## Crystals that contain niobium: density of states near the Fermi level, formation energy and mean nearest-neighbour distance

The table below covers 12 crystals that contain niobium. For each one it gives the density of states near the Fermi level, formation energy and mean nearest-neighbour distance as I computed them with r2SCAN+SOC in the unnamed plane-wave code.

\begin{tabular}{lrrrr}
\hline
crystal & structure & DOS within 0.2 eV of the Fermi level (states/eV per atom) & formation energy (eV/atom) & mean nearest-neighbour distance (Å) \\
\hline
TaNbMo4 & Cmmm & 0.41 & -0.1526 & 2.7458 \\
ZrNbW2N2 & Amm2 & 0.55 & -0.5973 & 2.0737 \\
Ta2Nb2CN3 & P3m1 & 0.49 & -0.9798 & 2.2261 \\
TiTaNbAl5 & P4/mmm & 0.32 & -0.3857 & 2.7906 \\
TaNb6 & I4/mmm & 1.47 & -0.0022 & 2.8583 \\
TaNbP2 & P4/mmm & 0.68 & -0.5940 & 2.5245 \\
TiNb2Ru3 & P4/mmm & 0.92 & -0.4412 & 2.6933 \\
Nb2CN & Pmmn & 0.39 & -0.9318 & 2.1867 \\
Ta2Nb4C3 & P-3m1 & 0.23 & -0.6625 & 2.1924 \\
NbVN2 & Pmm2 & 0.11 & -1.2719 & 2.1291 \\
TaNbN2 & Pmm2 & 0.03 & -1.3354 & 2.2168 \\
Nb5Mo3 & P4/mmm & 0.82 & -0.1148 & 2.7749 \\
\hline
\end{tabular}

The mean nearest-neighbour distance and the formation energy follow each other fairly well: a larger mean nearest-neighbour distance mostly means a higher formation energy, with some exceptions. It doesn't hold for every pair. For TaNbN2 I get a mean nearest-neighbour distance of 2.2168 Å and a formation energy of -1.3354 eV/atom, for ZrNbW2N2 a mean nearest-neighbour distance of 2.0737 Å and a formation energy of -0.5973 eV/atom, so TaNbN2 has the larger mean nearest-neighbour distance but its formation energy is lower. Ta2Nb4C3 and TaNbN2 have nearly the same mean nearest-neighbour distance (2.1924 Å and 2.2168 Å), but their formation energy differs clearly: -0.6625 eV/atom against -1.3354 eV/atom. TaNb6 has the largest mean nearest-neighbour distance in the table at 2.8583 Å, and ZrNbW2N2 has the smallest mean nearest-neighbour distance at 2.0737 Å.